## Crystals that contain gallium, volume per atom and density from calculation

The table lists the calculated volume per atom and density of 17 crystals that contain gallium, obtained with PBE in VASP. The column for mean atomic mass reflects the formula alone, not the calculations.

```
crystal   structure  mean atomic mass (u)  volume per atom (Å³)  density (g/cm³)
GaAl3N4        Cmmm                  25.8                  8.76              4.9
GaAlN2        P-3m1                  31.2                  9.25              5.6
Ga2GeO5        Cmcm                  36.5                 11.18              5.4
GaSi2S2      I4/mmm                  38.0                 30.13              2.1
MgGa2S5      P6/mmm                  40.5                 32.30              2.1
GaN       CsCl type                  41.9                 10.32              6.7
InGaZnO4        R3m                  44.8                 12.18              6.1
Ga2PN        I4/mmm                  46.1                 13.81              5.5
ScGaS        P4/mmm                  48.9                 23.83              3.4
GaP       CsCl type                  50.3                 16.51              5.1
Ga2Cl      P4_2/nmc                  58.3                 29.85              3.2
Ga5B         P6/mmm                  59.9                 19.39              5.1
GaIn3P4      P4/mmm                  67.3                 20.36              5.5
Al2GaSb3     P6_3mc                  81.5                 30.09              4.5
Sr2Ga        rutile                  81.7                 45.17              3.0
Ga2SnSe3      P-4m2                  82.5                 25.24              5.4
Ga3Sb        I4/mmm                  82.7                 22.93              6.0
```

Crystals with a higher density generally have a smaller volume per atom. Although the density of Ga3Sb is higher than that of GaAl3N4 (6.0 g/cm³ against 4.9 g/cm³), its volume per atom is larger (22.93 Å³ against 8.76 Å³). The greater density of Ga3Sb compared with GaAl3N4 comes from its heavier atoms, with a mean atomic mass of 82.7 u against 25.8 u, which outweighs its larger volume per atom. Crystals that contain sulfur, 3 in number, average a density of 2.5 g/cm³, the others 5.1 g/cm³.